This table collects calculated density, volume per atom and band gap for 11 crystals that contain scandium, obtained with PBEsol in the unnamed code. Unlike the other columns, the mean atomic mass comes directly from the formula, not from the calculations.

```
crystal                    density (g/cm³)  mean atomic mass (u)  volume per atom (Å³)  band gap (eV)
YScPt2Bi2 (P-4m2)                     11.1                 157.0                23.436            0.0
Y3ScO (Pm-3m)                          4.9                  65.5                22.128            0.0
Sc3InB (Pm-3m)                         4.3                  52.1                19.926            0.0
Sc5NiAg4 (P4/mmm)                      6.4                  71.5                18.515            0.0
Sc2C (CdI2 type)                       3.2                  34.0                17.550            0.0
ScZnAu6 (Cmmm)                        15.8                 161.5                16.947            0.0
BaScO3 (cubic perovskite)              5.4                  46.1                14.235            0.0
ScGa2InN4 (P3m1)                       5.6                  44.4                13.086            1.1
ScIn3N4 (Pm-3m)                        7.5                  55.7                12.248            0.2
ScAl2N3 (P3m1)                         3.3                  23.5                11.649            2.9
Sc2ReO5 (P4/n)                         6.8                  44.5                10.867            0.6
```

As a tendency, volume per atom and band gap move in opposite directions across these crystals. Against this tendency, ScGa2InN4 combines a larger volume per atom than ScIn3N4 (13.086 Å³ against 12.248 Å³) with a band gap that is larger (1.1 eV against 0.2 eV). Averaged over the 3 crystals that contain nitrogen, the volume per atom is 12.328 Å³, compared with 17.950 Å³ for the rest. The volume per atom ranges from 10.867 Å³ for Sc2ReO5 to 23.436 Å³ for YScPt2Bi2.